**Table of band gap and mean nearest-neighbour distance for single layers**

Calculations with PBEsol+D3(BJ) in SIESTA provided the band gap and mean nearest-neighbour distance of the 10 single layers in the table.

| crystal | band gap (eV) | mean nearest-neighbour distance (Å) |
|---|---|---|
| Bi6Te5Se3S | 1.115 | 2.9830 |
| Sb2As2Te5Se | 0.674 | 2.8525 |
| Bi6TeSe3S5 | 1.055 | 2.8377 |
| Bi2SeS2 | 1.103 | 2.8215 |
| HgPbTeSe | 0.689 | 2.7969 |
| Hg3SiPb2Cl18 | 1.117 | 2.4887 |
| Cd3SiPb2Cl18 | 1.266 | 2.4827 |
| Zn3SiPb2Cl18 | 1.300 | 2.3946 |
| Zn2PBr | 0.622 | 2.3516 |
| Zn2PCl | 0.390 | 2.3247 |

In this set of crystals, the mean nearest-neighbour distance does not follow the band gap in any clear way. Of the crystals in the table, Bi6Te5Se3S has the largest mean nearest-neighbour distance (2.9830 Å) and Zn2PCl the smallest mean nearest-neighbour distance (2.3247 Å).